### Formation energy, mean nearest-neighbour distance and density across a set of crystals that contain germanium

Calculated values of formation energy, mean nearest-neighbour distance and density for 14 crystals that contain germanium are collected in the table. The calculations used PBE in GPAW 26.7.0.

\begin{tabular}{lrrr}
\hline
crystal & formation energy (eV/atom) & mean nearest-neighbour distance (Å) & density (g/cm³) \\
\hline
ZrTiGe2 (Pmma) & -0.52 & 2.718 & 6.63 \\
TiGeO4 (I4\_1md) & -2.26 & 1.920 & 4.98 \\
Ge2SnTe2Se (Cm) & -0.18 & 2.816 & 5.90 \\
GeSnO4 (I-4m2) & -1.52 & 1.945 & 5.66 \\
Ta2NbSi4Ge2 (C2) & -0.41 & 2.603 & 8.61 \\
CoPt3Si3Ge (Pm) & -0.57 & 2.405 & 11.24 \\
Au4Si3Ge3 (P-6m2) & 0.14 & 2.644 & 9.16 \\
CsGeI2Cl (Pmmm) & -1.06 & 3.084 & 4.20 \\
SiGeO4 (Fmmm) & -2.04 & 1.667 & 2.26 \\
PtGe2 (Pnnm) & -0.34 & 2.533 & 10.35 \\
Ti2Pt2SiGe (P-4m2) & -0.89 & 2.566 & 9.28 \\
Ti2Si3Ge (C2) & -0.50 & 2.569 & 4.76 \\
Zr3Ge3N8 (R-3m) & -0.55 & 2.054 & 5.92 \\
GeO2 (P4\_32\_12) & -1.57 & 1.779 & 3.69 \\
\hline
\end{tabular}

- As a rule, a larger mean nearest-neighbour distance goes with a higher formation energy in this table.
- Against the trend, the formation energy of CsGeI2Cl (-1.06 eV/atom) is lower than that of PtGe2 (-0.34 eV/atom), even though the mean nearest-neighbour distance of CsGeI2Cl is larger, 3.084 Å against 2.533 Å.
- Taking the 4 crystals that contain oxygen as one group, their mean formation energy is -1.85 eV/atom, against -0.49 eV/atom for the rest.